The density, mean nearest-neighbour distance and effective electron mass of the 12 crystals of space group P4mm that contain oxygen in the following table are calculated values, obtained with r2SCAN+rVV10 as implemented in the unnamed plane-wave code.

```
crystal,density (g/cm³),mean nearest-neighbour distance (Å),electron mass (mₑ)
BaSnO2,6.639,2.3128,0.98
Ba3HfTi2O9,6.925,2.1558,0.70
SrSnO2,5.831,2.2465,0.58
ZnSnO2,5.382,2.0445,0.50
MgSnO2,4.189,2.0364,0.50
TiSnPb2O6,8.592,2.0490,0.49
MgSn3O4,5.311,2.1203,0.47
Ba2TiPbO6,7.291,2.1402,0.42
MgZnSn2O4,5.630,2.0498,0.37
Sr2ZrSnO6,5.820,2.2012,0.34
CaSnO2,4.596,2.1825,0.32
Sr2ZrPbO6,6.470,2.1998,0.25
```

Among the entries, BaSnO2 has the largest effective electron mass at 0.98 mₑ, while Sr2ZrPbO6 has the smallest, at 0.25 mₑ. No evident connection between the effective electron mass and the density emerges from these data.